**Calculated ionisation energy and minimum direct gap of films that contain oxygen**

Calculations with vdW-DF-C09 in SIESTA 5.4.2 supply the ionisation energy and minimum direct gap of 10 films that contain oxygen, and these values make up the table below. It should be mentioned that the crystal structures had been relaxed with PBEsol before these values were calculated.

| crystal | crystal structure | film | ionisation energy (eV) | minimum direct gap (eV) |
|---|---|---|---|---|
| Cu2O(111) | Pn-3m | 4.9 Å | 5.419 | 0.88 |
| Bi4PClO4(010) | C2/m | 7.7 Å | 4.471 | 1.00 |
| MgZn3O4(11-20) | P3m1 | 6.5 Å | 5.965 | 1.97 |
| SrZnO2(001) | Pnma | 16.9 Å | 4.995 | 2.09 |
| BaZnO2(10-10) | P3_121 | 11.9 Å | 3.665 | 2.15 |
| V2CdO6(010) | C2/m | 5.3 Å | 7.017 | 2.16 |
| Mg2ZnO3(001) | C2/m | 11.3 Å | 5.556 | 2.52 |
| LiHC2O2(010) | P-1 | 4.7 Å | 6.130 | 2.94 |
| HfO2(001) | Pbca | 5.0 Å | 7.335 | 3.25 |
| LiIO3(10-10) | P6_3 | 14.0 Å | 6.356 | 3.47 |

A higher ionisation energy is generally accompanied by a larger minimum direct gap in this table. One exception is Cu2O(111). Its ionisation energy of 5.419 eV exceeds the 3.665 eV of BaZnO2(10-10), while its minimum direct gap, at 0.88 eV, is smaller than that of BaZnO2(10-10), at 2.15 eV. Among these crystals, LiIO3(10-10) has the largest minimum direct gap and Cu2O(111) the smallest.